### Minimum direct gaps for a set of crystals of four elements

The table covers 6 crystals of four elements. Their minimum direct gaps were not measured but calculated, using PBE+D4 as implemented in VASP. The crystal structures had been relaxed with r2SCAN before these calculations. The mean atomic mass was worked out from the formula and was not part of the computed results.

```
crystal,structure,minimum direct gap (eV),mean atomic mass (u)
K2CaC2O6,R-3m,4.50,21.66
AlGaAsP,Cm,1.60,50.65
AlGaIn4N6,Cm,0.47,53.34
AlGaSb4N6,Cm,1.19,55.65
Mg5Hg2Te6Se,Imm2,1.19,97.66
Zn5Hg2Te6Se,Imm2,0.36,112.33
```

Where the minimum direct gap was larger, the mean atomic mass was mostly lower. An example that did not follow was Mg5Hg2Te6Se against AlGaIn4N6. The minimum direct gap was 1.19 eV for Mg5Hg2Te6Se and 0.47 eV for AlGaIn4N6, yet the mean atomic mass of Mg5Hg2Te6Se (97.66 u) was higher than that of AlGaIn4N6 (53.34 u). Of all entries, K2CaC2O6 had the largest minimum direct gap, at 4.50 eV, and Zn5Hg2Te6Se the smallest, at 0.36 eV.